The following values are calculated, not measured: surface energy and electron affinity for 10 films with (110) faces, obtained with r2SCAN in VASP.

| crystal | crystal structure | film | surface energy (J/m²) | electron affinity (eV) |
|---|---|---|---|---|
| NaNO2(110) | Imm2 | 14.8 Å | 0.170 | 3.2 |
| CsYHgSe3(110) | Cmcm | 8.1 Å | 0.334 | 2.8 |
| MgTe(110) | zinc blende | 6.9 Å | 0.406 | 3.2 |
| LaBiTe2O(110) | P4/nmm | 8.5 Å | 0.431 | 4.0 |
| InSb(110) | zinc blende | 13.8 Å | 0.445 | 4.0 |
| Pb3TeSe2(110) | P2/m | 3.8 Å | 0.458 | 3.8 |
| PbO2(110) | rutile | 14.1 Å | 0.807 | 7.6 |
| GaP(110) | zinc blende | 5.8 Å | 0.975 | 5.0 |
| SnO2(110) | rutile | 6.8 Å | 1.208 | 6.4 |
| CuPN2(110) | I-42d | 6.2 Å | 1.615 | 4.0 |

Of the crystals listed, CuPN2(110) has the highest surface energy, at 1.615 J/m², while NaNO2(110) has the lowest, at 0.170 J/m². There is a general tendency for the electron affinity to be larger in crystals whose surface energy is higher, with some departures. This does not hold for CuPN2(110) and PbO2(110). Although the surface energy of CuPN2(110) is higher (1.615 J/m² compared with 0.807 J/m²), its electron affinity is smaller (4.0 eV compared with 7.6 eV). Pb3TeSe2(110) and LaBiTe2O(110) form a further exception: Pb3TeSe2(110) has the higher surface energy (0.458 J/m² against 0.431 J/m²), yet its electron affinity of 3.8 eV is smaller than the 4.0 eV of LaBiTe2O(110).